We report the band gaps of 8 crystals that contain gallium, calculated at the rSCAN level with GPAW. The calculations employ structures relaxed in advance with r2SCAN. Unlike the other columns, the mean atomic mass is determined by the formula and not by calculation.

| crystal | structure | mean atomic mass (u) | band gap (eV) |
|---|---|---|---|
| GaIn2As2N | I-4m2 | 77.20 | 0.000 |
| ScAl2Ga2InN6 | Cm | 36.44 | 2.476 |
| AlGa4Sb2As3 | Cm | 77.42 | 0.705 |
| BaGaGeH | P3m1 | 70.17 | 0.547 |
| ScAl2GaP4 | Pm | 36.57 | 1.811 |
| ScGaN2 | P4/nmm | 35.67 | 0.826 |
| Y5GaN6 | P-6m2 | 49.86 | 1.333 |
| ScAl2GaSb4 | P4/mmm | 81.96 | 0.000 |

In broad terms, the band gap tends to be smaller where the mean atomic mass is higher. ScAl2GaP4 and ScGaN2 run counter to this tendency. The mean atomic mass of ScAl2GaP4 (36.57 u) exceeds that of ScGaN2 (35.67 u), whereas the band gap of ScAl2GaP4 (1.811 eV) is larger than that of ScGaN2 (0.826 eV).